## Calculated Poisson's ratio, volume per atom and elastic constant C44 of crystals that contain sulfur

For 17 crystals that contain sulfur we collect here the Poisson's ratio, volume per atom and elastic constant C44, obtained from calculations with PBEsol in the unnamed code.

```
crystal             Poisson's ratio  volume per atom (Å³)  C44 (GPa)
ZrSiS (P4/nmm)                 0.23                 16.56      88.75
ScS (NiAs type)                0.24                 17.36      93.95
GeSnS2 (R-3m)                  0.24                 21.28      62.12
Pb8Te4SeS3 (R-3m)              0.26                 29.67      46.83
SnSF2 (P4/mmm)                 0.27                 21.10      19.17
Li2BeSnS4 (I-4)                0.30                 19.36      33.58
Y2Ni3S2 (R-3m)                 0.30                 16.35      57.31
In4CdSb4S (R3m)                0.31                 32.76      17.15
CdSn4S5 (I4)                   0.31                 23.04      13.20
SrCu2S2 (I4/mmm)               0.33                 17.14      19.18
AlGaAg2S4 (P3m1)               0.34                 18.11      20.76
Mg6TeSeS4 (P3m1)               0.36                 24.72      13.09
Zn2Hg2TeS3 (P3m1)              0.36                 24.15      14.21
ZnHg4S5 (I-4m2)                0.37                 24.01      27.00
LaSc2S4Br (P4/mmm)             0.38                 28.56       6.70
InAg2BS4 (I-4)                 0.38                 19.59      20.43
TaAgS3 (R3c)                   0.41                 19.58      13.27
```

The elastic constant C44 spans a range from 6.70 GPa for LaSc2S4Br to 93.95 GPa for ScS. There is a general tendency for the Poisson's ratio to be lower where the elastic constant C44 is higher. A counterexample is provided by InAg2BS4 and CdSn4S5. With an elastic constant C44 of 20.43 GPa, InAg2BS4 lies above CdSn4S5 at 13.20 GPa, but its Poisson's ratio, at 0.38, is higher than the 0.31 found for CdSn4S5. The pair of ZnHg4S5 and In4CdSb4S also runs against the trend. The elastic constant C44 of ZnHg4S5 is higher, at 27.00 GPa compared with 17.15 GPa for In4CdSb4S, but its Poisson's ratio of 0.37 is higher than the 0.31 found for In4CdSb4S. It is instructive to look at CdSn4S5 and TaAgS3. Their elastic constant C44 hardly differs (13.20 GPa, 13.27 GPa), but the Poisson's ratio of CdSn4S5 is 0.31 and that of TaAgS3 is 0.41.